## The band gaps of crystals that contain selenium

The band gaps of 11 crystals that contain selenium are shown below. They were computed with VASP 6.6.1 at the revTPSS level. The calculations used structures relaxed beforehand with rev-vdW-DF2. The mean atomic mass depends only on the formula. The calculations do not affect it.

```
crystal	structure	mean atomic mass (u)	band gap (eV)
Pb2SeS	P4/mmm	131.36	0.266
WTeSe	P-6m2	130.14	0.588
SnSe	Pnma	98.84	0.608
Sn8Te2Se3S3	Pm	96.12	0.436
Sn2SeS	Pmc2_1	87.11	0.611
W3SnSeS7	P3m1	81.14	0.155
GeSe	NiAs type	75.80	0.000
GeSe	zinc blende	75.80	0.000
Sr3Co2Se5Cl2	I4/mmm	70.54	0.000
Nb2Sn2Se3S5	Cm	68.37	0.000
Zr2TiSe3S3	P3m1	62.60	0.171
```

A similar mean atomic mass does not mean a similar band gap. Pb2SeS and WTeSe have a mean atomic mass of 131.36 u and 130.14 u, but a band gap of 0.266 eV and 0.588 eV. The table shows a tendency. The higher the mean atomic mass, the larger the band gap, in most cases. The tendency does not hold for Pb2SeS and Sn2SeS. The mean atomic mass of Pb2SeS is higher: 131.36 u against 87.11 u. But its band gap is smaller: 0.266 eV against 0.611 eV. GeSe (NiAs type) and Zr2TiSe3S3 likewise depart from the pattern. Although GeSe (NiAs type) has a higher mean atomic mass (75.80 u versus 62.60 u), its band gap is smaller (0.000 eV versus 0.171 eV).